### Computed transverse speed of sound and elastic constant C44 of crystals of space group Pm-3m

Calculations with PET-OMAD-S in UPET gave the transverse speed of sound and elastic constant C44 shown here. The table contains 10 crystals of space group Pm-3m. No calculation was needed for the mean atomic mass. The formula determines it.

\begin{tabular}{lrrr}
\hline
crystal & mean atomic mass (u) & transverse speed of sound (km/s) & C44 (GPa) \\
\hline
Ti4CN3 & 30.69 & 5.8 & 155.44 \\
Zr4CN3 & 52.37 & 4.4 & 109.99 \\
Sc3PbC & 70.82 & 3.5 & 71.07 \\
ScRh3B & 72.90 & 3.2 & 73.33 \\
As & 74.92 & 2.6 & 32.22 \\
Sr3SbN & 79.73 & 3.0 & 41.52 \\
YRh3B & 81.69 & 3.0 & 69.63 \\
Lu3ZrN4 & 84.02 & 3.8 & 160.84 \\
Hf4CN3 & 96.00 & 3.5 & 137.21 \\
Ta3AlC & 116.37 & 2.1 & 39.67 \\
\hline
\end{tabular}

The elastic constant C44 ranges from 32.22 GPa for As to 160.84 GPa for Lu3ZrN4. The transverse speed of sound mostly rises with the elastic constant C44. Crystals with a higher elastic constant C44 usually show a higher transverse speed of sound. Against the trend, the transverse speed of sound of ScRh3B is lower than that of Sc3PbC, at 3.2 km/s against 3.5 km/s. This holds although the elastic constant C44 of ScRh3B is higher, at 73.33 GPa against 71.07 GPa.